Given below: interlayer binding energy and minimum direct gap of 7 sheets that contain bismuth. All values were calculated with r2SCAN+D3(BJ), using GPAW.

\begin{tabular}{lrrr}
\hline
crystal & form & binding energy of the two layers (J/m²) & minimum direct gap (eV) \\
\hline
BiSbSe3 & turned 180°, Se over Sb & 0.3085 & 0.69 \\
Bi2TeSe2 & parallel, Se over Se & 0.1720 & 1.44 \\
BiSbTe2Se & turned 180°, Te over Sb & 0.3056 & 0.76 \\
Bi2Te2Se & parallel, Te over Te & 0.3118 & 0.81 \\
Bi2S3 & parallel, S over S & 0.1691 & 1.43 \\
Bi2Te2S & turned 180°, Te over Te & 0.1803 & 1.24 \\
BiSbTe2S & parallel, Te over Te & 0.3163 & 0.75 \\
\hline
\end{tabular}

Crystals with a larger minimum direct gap mostly have a lower interlayer binding energy. Bi2TeSe2 and Bi2S3 go against this. Bi2TeSe2 has the larger minimum direct gap (1.44 eV against 1.43 eV), yet its interlayer binding energy is higher: 0.1720 J/m² against 0.1691 J/m². The 3 crystals that contain antimony have a mean interlayer binding energy of 0.3101 J/m², the others one of 0.2083 J/m².